Using SevenNet-0 in SevenNet, the volume per atom and minimum optical phonon frequency were calculated for 12 crystals that contain germanium, and the results are tabulated below. Mean atomic masses are given for reference and follow from the formulae.

```
crystal	volume per atom (Å³)	min. optical phonon at Γ (cm⁻¹)	mean atomic mass (u)
Mg2ZrGeO6 (R3)	11.01	156.9	31
ZrGeO4 (Cmmm)	11.50	134.9	38
GeSnO4 (Cmmm)	11.15	133.5	43
Zr3Ge3N8 (R-3m)	12.13	130.1	43
Si4GeC5 (R3m)	10.83	115.8	25
SiGe2SnO8 (Pmmm)	10.07	105.3	35
Hf3Co3Si2Ge (P-62m)	14.77	89.4	93
Hf2GeSnO8 (P2/m)	11.92	80.1	56
SiGe (P3m1)	21.87	76.9	50
Ni8Si7Ge (Pm)	12.37	72.8	46
La3Ge2N3O4 (I-4m2)	12.96	-102.4	56
GeSnO3 (Amm2)	14.05	-224.2	48
```

The minimum optical phonon frequency of Mg2ZrGeO6 is the highest in the table, at 156.9 cm⁻¹, and that of GeSnO3 the lowest, at -224.2 cm⁻¹. Where the mean atomic mass is higher, the minimum optical phonon frequency is mostly lower. Compare Hf3Co3Si2Ge with GeSnO3: the mean atomic mass is 93 u against 48 u, so higher for Hf3Co3Si2Ge, while the minimum optical phonon frequency of Hf3Co3Si2Ge is higher, 89.4 cm⁻¹ against -224.2 cm⁻¹. Negative entries in the phonon table denote imaginary frequencies, which indicate that the structure is not stable in this form.